The electron affinity, ionisation energy, band gap and mean nearest-neighbour distance of 10 films that contain zinc have been calculated with r2SCAN, using the unnamed code. The results are collected in the following table.

| crystal | crystal structure | film | electron affinity (eV) | ionisation energy (eV) | band gap (eV) | mean nearest-neighbour distance (Å) |
|---|---|---|---|---|---|---|
| ZnSiO3(11-20) | R-3 | 4.8 Å | 3.752 | 7.2 | 3.4 | 1.76 |
| ZnAlNO(100) | Pca2_1 | 13.7 Å | 3.486 | 5.6 | 2.2 | 1.84 |
| ZnGeN2(11-20) | R3m | 9.7 Å | 4.880 | 5.4 | 0.5 | 1.84 |
| Mg2ZnO3(11-20) | P-3m1 | 4.5 Å | 3.443 | 4.4 | 1.0 | 2.03 |
| Ba2ZnAsN(010) | P2_1/m | 6.2 Å | 2.550 | 3.0 | 0.5 | 2.24 |
| Zn2SeS(11-20) | P3m1 | 3.9 Å | 2.958 | 6.4 | 3.4 | 2.29 |
| ZnAl4As4Se(11-20) | R3m | 4.0 Å | 3.523 | 5.9 | 2.4 | 2.37 |
| MnZn4Se5(11-20) | R3m | 4.1 Å | 3.631 | 5.7 | 2.0 | 2.38 |
| Li5Zn7Cu2P7(110) | – | 14 Å, Cu at the surface | 4.055 | 4.8 | 0.8 | 2.42 |
| ZnCdTe2(11-20) | P3m1 | 11.0 Å | 3.483 | 5.5 | 2.1 | 2.67 |

Crystals with a larger band gap tend to have a higher ionisation energy as well. One exception is given by Mg2ZnO3(11-20), whose band gap (1.0 eV) is larger than that of ZnGeN2(11-20) (0.5 eV) while its ionisation energy (4.4 eV) is lower than that of ZnGeN2(11-20) (5.4 eV). The lowest ionisation energy was calculated for Ba2ZnAsN(010) and the highest for ZnSiO3(11-20), with values of 3.0 eV and 7.2 eV respectively.